We calculated the longitudinal speed of sound, Poisson's ratio, Debye temperature and volume per atom of 7 crystals of space group C2/m that contain selenium with PBE as implemented in VASP 6.6.1, and the table that follows reports the values obtained.

```
crystal      longitudinal speed of sound (km/s)  Poisson's ratio  elastic Debye temperature (K)  volume per atom (Å³)
Sb4Te3Se3                                   2.4            0.216                          147.1                 31.98
Pb5Te4Se                                    3.0            0.246                          178.8                 34.26
LiPSe2                                      3.0            0.216                          214.7                 21.93
Pb6SeS5                                     3.5            0.261                          217.9                 27.41
Mg3SnPb2Se6                                 3.9            0.276                          247.0                 25.15
Mg3Sn2PbSe6                                 4.1            0.277                          257.2                 24.89
Mg4ZnSe5                                    5.1            0.240                          356.9                 20.58
```

As a rule, though not without exceptions, the crystals with a larger volume per atom are those with a lower Debye temperature. Not all crystals follow the trend, as Mg3SnPb2Se6 and LiPSe2 show. The volume per atom is larger for Mg3SnPb2Se6 (25.15 Å³ versus 21.93 Å³), but the Debye temperature of Mg3SnPb2Se6, 247.0 K, is higher than that of LiPSe2, 214.7 K. If only the 3 crystals that contain magnesium are considered, the average volume per atom is 23.54 Å³, whereas the other crystals give an average of 28.89 Å³.